Results for crystals that contain magnesium: band gap and net spin moment per atom

The table lists the band gap and net spin moment per atom of 8 crystals that contain magnesium, calculated with PBE in FLEUR MaX-R8.1. Unlike the other columns, the mean atomic mass came from the formula rather than from the calculations. These calculations did not show whether all of these crystals can be made, and some exist only on paper.

```
crystal        structure  band gap (eV)  mean atomic mass (u)  net moment per atom (μB)
MgMn6Al2GaAs3      P-6m2            0.0                  54.0                      0.96
MgZnFeNi            Pmm2            0.0                  51.1                      0.72
MgNiO2              P3m1            0.7                  28.7                      0.50
MgCoF4              Cmmm            0.6                  26.5                      0.50
La2MgMoO6            R-3            0.0                  49.4                      0.20
MgMnSO                Cm            0.4                  31.8                      0.00
MgFeO2              Pmmm            0.0                  28.0                      0.00
MgCr2O4         I4_1/amd            1.5                  27.5                      0.00
```

With an almost equal mean atomic mass, at 28.0 u and 27.5 u, MgFeO2 and MgCr2O4 still differed in the band gap, at 0.0 eV and 1.5 eV. Where the mean atomic mass was higher, the band gap was usually smaller. An exception appeared between MgMnSO and MgFeO2. The mean atomic mass was 31.8 u for MgMnSO and 28.0 u for MgFeO2, but the band gap was 0.4 eV and 0.0 eV, so the band gap of MgMnSO was larger.